**A table of lattice parameter a and Poisson's ratio for crystals of space group P-4m2 that contain tin**

Listed below are 12 crystals of space group P-4m2 that contain tin with their lattice parameter a and Poisson's ratio, each worked out in UPET 0.3.1 with PET-OMAD-S.

<table>
<tr><th>crystal</th><th>a (Å)</th><th>Poisson's ratio</th></tr>
<tr><td>SnC3</td><td>2.943</td><td>0.251</td></tr>
<tr><td>SiSnC2</td><td>3.298</td><td>0.254</td></tr>
<tr><td>SnPbC2</td><td>3.639</td><td>0.258</td></tr>
<tr><td>GeSn2C</td><td>3.873</td><td>0.332</td></tr>
<tr><td>Si7Ge8Sn</td><td>3.957</td><td>0.261</td></tr>
<tr><td>Si3Sn</td><td>4.024</td><td>0.287</td></tr>
<tr><td>SiGe2Sn</td><td>4.106</td><td>0.294</td></tr>
<tr><td>Si5Sn3</td><td>4.127</td><td>0.286</td></tr>
<tr><td>Ge3Sn</td><td>4.165</td><td>0.278</td></tr>
<tr><td>GeSn2Pb4C</td><td>4.348</td><td>0.375</td></tr>
<tr><td>SiSn3</td><td>4.414</td><td>0.312</td></tr>
<tr><td>GeSnPb2</td><td>4.606</td><td>0.333</td></tr>
</table>

As a rule of thumb, the Poisson's ratio tends to be higher where the lattice parameter a is larger. There are exceptions. Not all crystals follow this pattern. The lattice parameter a is larger for Ge3Sn (4.165 Å) than for GeSn2C (3.873 Å), whereas the Poisson's ratio of Ge3Sn (0.278) is lower than that of GeSn2C (0.332). Of all the crystals in the table, GeSn2Pb4C has the highest Poisson's ratio at 0.375, while SnC3 has the lowest Poisson's ratio at 0.251. Taking the 3 crystals that contain lead on their own, their Poisson's ratio averages 0.322. For the remaining crystals the mean is 0.284.